# Calculated mean nearest-neighbour distance and density of states near the Fermi level of crystals that contain nickel

Here are 11 crystals that contain nickel with their mean nearest-neighbour distance and density of states near the Fermi level. Every value was computed with PBE, and the runs were done in the unnamed plane-wave code.

\begin{tabular}{lrr}
\hline
crystal & mean nearest-neighbour distance (Å) & DOS within 0.2 eV of the Fermi level (states/eV per atom) \\
\hline
Ni4SiGe3 (Pm) & 2.337 & 0.318 \\
NiPd3PtSi5 (P4mm) & 2.599 & 0.375 \\
ZnNi2Ge (Heusler) & 2.518 & 0.529 \\
Mn3Ni3AsP2 (P-6) & 2.295 & 0.675 \\
Fe2Co2Ni3Pt (P4mm) & 2.506 & 0.688 \\
LaGa2Ni (Cmmm) & 2.646 & 0.728 \\
TiAl2Ni (Pmc2\_1) & 2.650 & 0.797 \\
NiPtW2 (Pmmm) & 2.631 & 0.825 \\
Fe2Co3Ni2 (I4mm) & 2.472 & 0.971 \\
FeCo3Ni3Pt (P-4m2) & 2.514 & 1.022 \\
Ni5Pd2 (Immm) & 2.503 & 1.632 \\
\hline
\end{tabular}

At the top of the range, the mean nearest-neighbour distance of TiAl2Ni is largest, at 2.650 Å. At the bottom sits Mn3Ni3AsP2, with 2.295 Å. There is no clear link between the density of states near the Fermi level and the mean nearest-neighbour distance in these results.